All the values in the table below come from calculations, not measurements: LDA in FLEUR was used to work out the effective electron mass and band gap of 6 sheets that contain sulfur. The crystal structures used here had already been relaxed with PBE+D3(BJ), which is a different method.

```
crystal      form  electron mass (mₑ)  band gap (eV)
PtS2     3 layers               0.355          0.492
HfSeS    2 layers               0.362          0.497
HfS2     3 layers               0.417          0.912
ZrS2     3 layers               0.475          0.837
WSeS     4 layers               0.535          0.753
MoS2     2 layers               0.667          1.140
```

The largest band gap in this table is that of MoS2, 1.140 eV, while the smallest is that of PtS2, 0.492 eV. Broadly speaking, where the effective electron mass is larger, the band gap is larger as well. Compare WSeS with HfS2. Although WSeS has the larger effective electron mass of the two (0.535 mₑ and 0.417 mₑ), its band gap of 0.753 eV is smaller than the 0.912 eV of HfS2.